## Overview of the maximum atomic spin moment and volume per atom of crystals that contain nickel

I computed the maximum atomic spin moment and volume per atom of 7 crystals that contain nickel at the PBE level with SIESTA, and the table below summarizes the values.

```
crystal	max. spin moment of an atom (μB)	volume per atom (Å³)
NiAu (C2/m)	0.482	14.3
Al3Co2Ni (P-3m1)	0.511	11.9
NiCuRh (Imm2)	0.704	12.5
Ca2Ni3O5 (Immm)	1.295	11.4
NiO (zinc blende)	1.553	11.3
FeNiB (Ima2)	2.129	9.0
Fe3Co2Ni (P-3m1)	2.810	11.6
```

Crystals with a larger maximum atomic spin moment tend to have a smaller volume per atom, although the trend is not without exceptions. The tendency does not hold for Fe3Co2Ni and NiO. The maximum atomic spin moment of Fe3Co2Ni is larger (2.810 μB, against 1.553 μB for NiO). Its volume per atom is larger (11.6 Å³, against 11.3 Å³). The smallest maximum atomic spin moment in this set is that of NiAu (0.482 μB), and the largest is that of Fe3Co2Ni (2.810 μB).